**Computed elastic constant C11, lattice parameter a and maximum zone-centre phonon frequency without LO shift for crystals of the CsCl type**

We calculated the elastic constant C11, lattice parameter a and maximum zone-centre phonon frequency without LO shift of 6 crystals of the CsCl type with PET-MAD-S 1.6, using UPET, and collected the results in this table.

```json
[
  {"crystal": "YAu", "C11 (GPa)": 121, "a (Å)": 3.599, "max. phonon at Γ, no LO shift (cm⁻¹)": 96.1},
  {"crystal": "CdAu", "C11 (GPa)": 103, "a (Å)": 3.352, "max. phonon at Γ, no LO shift (cm⁻¹)": 112.8},
  {"crystal": "YCu", "C11 (GPa)": 117, "a (Å)": 3.464, "max. phonon at Γ, no LO shift (cm⁻¹)": 142.1},
  {"crystal": "HfRu", "C11 (GPa)": 322, "a (Å)": 3.239, "max. phonon at Γ, no LO shift (cm⁻¹)": 156.5},
  {"crystal": "ZrRu", "C11 (GPa)": 293, "a (Å)": 3.270, "max. phonon at Γ, no LO shift (cm⁻¹)": 168.0},
  {"crystal": "TiRu", "C11 (GPa)": 391, "a (Å)": 3.074, "max. phonon at Γ, no LO shift (cm⁻¹)": 218.5}
]
```

The lattice parameter a and the maximum zone-centre phonon frequency without LO shift mostly move in opposite directions, so a larger lattice parameter a usually means a lower maximum zone-centre phonon frequency without LO shift. YCu and CdAu go against the trend. With 3.464 Å against 3.352 Å, YCu has the larger lattice parameter a, yet its maximum zone-centre phonon frequency without LO shift of 142.1 cm⁻¹ is higher than the 112.8 cm⁻¹ of CdAu. The maximum zone-centre phonon frequency without LO shift ranges from 96.1 cm⁻¹ for YAu up to 218.5 cm⁻¹ for TiRu.